# Net spin moment per atom and density of states near the Fermi level of crystals that contain manganese

The calculations cover 9 crystals that contain manganese. They were run with LDA in VASP 6.6.1. The table collects the resulting net spin moment per atom and density of states near the Fermi level. The geometries come from an earlier relaxation with PBEsol. Note the difference in origin: the mean atomic mass is set by the formula, while the other values are calculated.

| crystal | net moment per atom (μB) | DOS within 0.2 eV of the Fermi level (states/eV per atom) | mean atomic mass (u) |
|---|---|---|---|
| MnFe5 (P2/m) | 1.8 | 1.2 | 55.7 |
| Mn2NiS4 (C2/m) | 0.2 | 0.8 | 42.4 |
| Mn2CuSe2S (P3m1) | 1.3 | 0.5 | 60.6 |
| Mn2Co2SiGe (P-6m2) | 0.8 | 0.9 | 54.7 |
| MnAlFeAs (P2_1) | 0.7 | 0.8 | 53.2 |
| MnFeNi3Pd3 (P4mm) | 1.1 | 0.8 | 75.8 |
| MnNi2Sn (Heusler) | 0.9 | 0.7 | 72.8 |
| LaMnSi2 (Cmcm) | 0.4 | 0.6 | 62.5 |
| MnW (Cmm2) | 0.5 | 1.2 | 119.4 |

The largest net spin moment per atom in the table is that of MnFe5. The smallest is that of Mn2NiS4. The net spin moment per atom does not follow the mean atomic mass in any clear way. Neither rises nor falls with the other. The 3 crystals that contain iron have a mean net spin moment per atom of 1.2 μB. The others have a mean of 0.7 μB.

The calculations treat all these crystals alike. They do not reveal whether each can be made. Some exist only on paper.